## Calculated Young's modulus, Poisson's ratio, elastic constant C44 and elastic constant C33 of crystals that contain copper

The following table collects Young's modulus, Poisson's ratio, elastic constant C44 and elastic constant C33 for 9 crystals that contain copper. These are calculated values, obtained with PET-OMat-S using UPET.

```
crystal    structure  Young's modulus (GPa)  Poisson's ratio  C44 (GPa)  C33 (GPa)
NiCuRh          P3m1                  216.7             0.30      70.70     319.27
Fe5Cu4Pt      P4/mmm                  187.3             0.30     103.22     200.37
Cu3Pt2          R-3m                  181.5             0.33      49.10     257.09
TiAlCoCu        P4mm                  152.3             0.32      85.25     185.28
Zn2CdCuO4       P3m1                   76.8             0.39      23.59     175.35
LaCu3Sn2      P6/mmm                   70.6             0.34      31.59     136.45
Cu3TeSe         P4mm                   65.4             0.34      21.42     101.48
La2CuAu       P4/mmm                   54.2             0.34      17.65      87.42
La2CuPd       P4/mmm                   34.2             0.40       9.89      71.19
```

There is a tendency in the table for the elastic constant C44 to be lower where the Poisson's ratio is higher. We should not read too much into this tendency. For Zn2CdCuO4 the Poisson's ratio is 0.39 and for La2CuAu it is 0.34, so Zn2CdCuO4 has the higher Poisson's ratio. Its elastic constant C44, however, is higher, at 23.59 GPa against 17.65 GPa. On average, the Poisson's ratio is 0.36 for the 3 crystals that contain lanthanum and 0.33 for the rest.